**Mean nearest-neighbour distance and surface energy across films with (11-20) faces**

The table lists the mean nearest-neighbour distance and surface energy of 14 films with (11-20) faces, which we calculate with MACE-MPA-0 in MACE.

| crystal | crystal structure | film | mean nearest-neighbour distance (Å) | surface energy (J/m²) |
|---|---|---|---|---|
| Si2GeC(11-20) | R3m | 3.4 Å | 1.94 | 0.7 |
| TaVN2(11-20) | P-6m2 | 4.3 Å | 1.99 | 2.0 |
| ScCuTe2(11-20) | P3m1 | 6.3 Å | 2.66 | 0.4 |
| YCuTeO(11-20) | P3m1 | 6.0 Å | 2.24 | 0.3 |
| CoW(11-20) | WC type | 5.4 Å | 2.45 | 2.7 |
| NiPt(11-20) | WC type | 6.8 Å | 2.51 | 1.9 |
| ZnSnN2(11-20) | P-6m2 | 5.4 Å | 2.09 | 1.1 |
| CrMoCN(11-20) | P3m1 | 8.4 Å | 1.99 | 2.2 |
| TaNbAg2O6(11-20) | R-3 | 10.9 Å | 1.98 | 0.5 |
| ZnSiN2(11-20) | R3m | 9.3 Å | 1.77 | 0.9 |
| La2ScAlO6(11-20) | R-3 | 5.6 Å | 1.99 | 0.9 |
| TiNbC2(11-20) | R-3m | 6.2 Å | 2.07 | 3.0 |
| AlGaSbAs(11-20) | R3m | 8.3 Å | 2.51 | 0.5 |
| TaWN2(11-20) | P3m1 | 7.6 Å | 1.97 | 1.0 |

Across the table, the surface energy does not follow the mean nearest-neighbour distance in any clear way. Close agreement in mean nearest-neighbour distance, 2.09 Å for ZnSnN2(11-20) and 2.07 Å for TiNbC2(11-20), comes with a clear difference in surface energy, 1.1 J/m² and 3.0 J/m². With 2.66 Å, ScCuTe2(11-20) tops the table in mean nearest-neighbour distance, and ZnSiN2(11-20) comes last with 1.77 Å.